Minimum optical phonon frequency, maximum zone-centre phonon frequency without LO shift and bulk modulus, computed for crystals that contain antimony

This table covers 12 crystals that contain antimony. Their minimum optical phonon frequency, maximum zone-centre phonon frequency without LO shift and bulk modulus were calculated with PBE+D3 using CP2K.

| crystal | min. optical phonon at Γ (cm⁻¹) | max. phonon at Γ, no LO shift (cm⁻¹) | bulk modulus (GPa) |
|---|---|---|---|
| GaBSbAs (R3m) | 80 | 597 | 75.5 |
| Al2SbAs (R3m) | 61 | 356 | 59.0 |
| SiSb2 (Pa-3) | 57 | 243 | 57.1 |
| Sb2Se3 (R-3m) | 54 | 206 | 32.6 |
| LiSbS2 (R-3m) | 47 | 294 | 48.1 |
| In4SbAs2P (P-42m) | 45 | 281 | 50.4 |
| BiSbTe2Se (R3m) | 44 | 173 | 25.6 |
| In2SbAs (P-4m2) | 41 | 193 | 45.5 |
| AuSbSeS (R3m) | 34 | 379 | 45.6 |
| LiSbTe2 (R-3m) | 20 | 212 | 37.5 |
| BiSb3S6 (R3m) | 20 | 278 | 33.0 |
| AlBSbN (P-6m2) | -232 | 914 | 63.5 |

A higher bulk modulus goes, on the whole, with a higher maximum zone-centre phonon frequency without LO shift. Compared with AuSbSeS, SiSb2 has a higher bulk modulus, 57.1 GPa against 45.6 GPa. Even so, its maximum zone-centre phonon frequency without LO shift of 243 cm⁻¹ is lower than that of AuSbSeS, 379 cm⁻¹. A further exception is In2SbAs: its bulk modulus of 45.5 GPa is higher than the 33.0 GPa of BiSb3S6, yet its maximum zone-centre phonon frequency without LO shift of 193 cm⁻¹ is lower than that of BiSb3S6 (278 cm⁻¹). The 3 crystals that contain selenium have a mean bulk modulus of 34.6 GPa. The others average 52.2 GPa.

Where a phonon frequency in the table is negative, it should be read as imaginary. The structure in that case is not stable in this form.